Transverse speed of sound, bulk modulus, minimum direct gap and volume per atom calculated for crystals that contain selenium

The following table gives transverse speed of sound, bulk modulus, minimum direct gap and volume per atom for 6 crystals that contain selenium. The values were obtained with PBEsol, as implemented in VASP 6.6.1.

| crystal | structure | transverse speed of sound (km/s) | bulk modulus (GPa) | minimum direct gap (eV) | volume per atom (Å³) |
|---|---|---|---|---|---|
| Rb2SeCl6 | Fm-3m | 1.58 | 14 | 2.69 | 27.5 |
| Na2HgSnSe3S | Cm | 1.26 | 27 | 0.63 | 26.7 |
| LiInSe2 | R-3m | 2.34 | 45 | 1.02 | 21.1 |
| SrSe2 | I4/mcm | 2.27 | 47 | 1.43 | 26.7 |
| Ge2TeSe | R3m | 2.31 | 47 | 0.41 | 24.0 |
| AlCuSeS | Pmm2 | 2.71 | 82 | 1.03 | 19.6 |

Among these crystals, the bulk modulus is highest for AlCuSeS, at 82 GPa, and lowest for Rb2SeCl6, at 14 GPa. Crystals with a higher bulk modulus mostly have a higher transverse speed of sound as well. The tendency fails for SrSe2 and LiInSe2. Although SrSe2 has the higher bulk modulus, 47 GPa against 45 GPa, its transverse speed of sound of 2.27 km/s is lower than the 2.34 km/s of LiInSe2.